Using PBEsol in FLEUR, we obtain the Fermi velocity and density of states near the Fermi level of 7 crystals of space group P-6m2. The table below lists the results. For the structures, we rely on a prior relaxation with LDA. The mean atomic mass in the table is not a result of the calculations but follows from the formula.

```
crystal	mean Fermi velocity (×10⁵ m/s)	mean atomic mass (u)	DOS within 0.2 eV of the Fermi level (states/eV per atom)
TiVGe2	4.1	61.0	0.639
TaMoN2	3.6	76.2	0.509
TiTaN2	4.0	64.2	0.427
ZrTaN2	4.6	75.0	0.352
Au3Sn	11.4	177.4	0.314
HfTaN2	5.1	96.9	0.314
TaNbN2	4.7	75.5	0.186
```

The Fermi velocity ranges from 3.6 ×10⁵ m/s for TaMoN2 to 11.4 ×10⁵ m/s for Au3Sn. Where the density of states near the Fermi level is higher, the Fermi velocity is mostly lower. An exception is Au3Sn: its density of states near the Fermi level of 0.314 states/eV per atom is higher than that of TaNbN2 (0.186 states/eV per atom), while its Fermi velocity of 11.4 ×10⁵ m/s is higher than that of TaNbN2 (4.7 ×10⁵ m/s). The Fermi velocity increases steadily along TiTaN2 4.0 ×10⁵ m/s, ZrTaN2 4.6 ×10⁵ m/s, HfTaN2 5.1 ×10⁵ m/s, where one element moves down its group of the periodic table.